Computed formation energy, volume per atom and density for crystals of space group P2/m

The table below collects the formation energy, volume per atom and density for 19 crystals of space group P2/m, computed with PET-OMat-S in UPET 0.3.1. The mean atomic mass column isn't a calculated result, since it simply follows from the formula.

| crystal | formation energy (eV/atom) | volume per atom (Å³) | density (g/cm³) | mean atomic mass (u) |
|---|---|---|---|---|
| CrFeB8 | −0.236 | 7.2 | 4.45 | 19 |
| MnMoB8 | −0.183 | 7.9 | 4.99 | 24 |
| AlAgB4C4 | 0.038 | 9.6 | 3.91 | 23 |
| ScAl2In3N6 | −0.449 | 11.4 | 6.43 | 44 |
| Co5Ru | 0.109 | 11.4 | 9.58 | 66 |
| Fe2CoPt | −0.054 | 12.7 | 11.92 | 91 |
| Mn3Ni2Pd | −0.075 | 13.3 | 8.06 | 65 |
| CaZn2N2 | −0.199 | 13.9 | 4.74 | 40 |
| Cu2AgRh | 0.157 | 14.0 | 10.01 | 84 |
| Fe3CoPt8 | −0.210 | 14.5 | 17.04 | 149 |
| TiTaPt2Si4 | −0.529 | 15.3 | 9.95 | 91 |
| Cr3CoAs4 | −0.154 | 15.7 | 6.82 | 64 |
| WMo5 | −0.004 | 15.9 | 11.58 | 111 |
| NbVW2 | −0.028 | 16.0 | 13.28 | 128 |
| Cd3Ni4Ge3 | −0.119 | 16.1 | 8.16 | 79 |
| In2Au3Pd2Si3 | −0.152 | 18.4 | 10.08 | 112 |
| Ni3AuSn4 | −0.229 | 18.9 | 9.34 | 106 |
| In2Au3Pd2Ge3 | −0.140 | 19.7 | 10.57 | 125 |
| ZnGaHgBi2 | 0.179 | 29.4 | 8.52 | 151 |

Nothing in the table has a volume per atom above that of ZnGaHgBi2, 29.4 Å³, or below that of CrFeB8, 7.2 Å³. On the whole, mean atomic mass and volume per atom go up together, in the sense that crystals whose mean atomic mass is higher mostly have a larger volume per atom. Take Fe2CoPt and Cr3CoAs4, though. The mean atomic mass of Fe2CoPt is higher, 91 u to 64 u, but its volume per atom, at 12.7 Å³, is smaller than the 15.7 Å³ of Cr3CoAs4. Now Fe3CoPt8 and ZnGaHgBi2 are almost equal in mean atomic mass, 149 u and 151 u, yet their volume per atom differs clearly, 14.5 Å³ against 29.4 Å³.